# Point defects in crystals that contain oxygen: gap between filled and empty levels and change in volume per atom

The table lists the gap between filled and empty levels and change in volume per atom of 9 point defects in crystals that contain oxygen. The values were calculated with r2SCAN+D3(BJ)-ATM in the unnamed plane-wave code.

```
crystal   crystal structure                      defect  gap between filled and empty levels (eV)  change in volume (%)
CaWO4                I4_1/a  Mg-doped, cell of 24 atoms                                       4.3                  -4.1
In2Ge2O7               C2/m   B-doped, cell of 33 atoms                                       1.0                  -3.5
InAgO2                 R-3m  Zn-doped, cell of 28 atoms                                       0.0                  -2.5
SrTiO3     cubic perovskite  Ga-doped, cell of 40 atoms                                       0.0                   0.0
Ca2SnO4                Pbam  Au-doped, cell of 28 atoms                                       0.6                   0.2
KClO3                P2_1/m   F-doped, cell of 40 atoms                                       2.5                   0.4
MgO               rock salt  Pt-doped, cell of 54 atoms                                       1.7                   1.6
Na3VO4                I-42m  Sn-doped, cell of 32 atoms                                       0.0                   3.0
ZrSiO4               I4_1/a   S-doped, cell of 24 atoms                                       3.4                   5.0
```

No clear link between the change in volume per atom and the gap between filled and empty levels appears in these data. The change in volume per atom ranges from -4.1 % for Mg-doped CaWO4 to 5.0 % for S-doped ZrSiO4.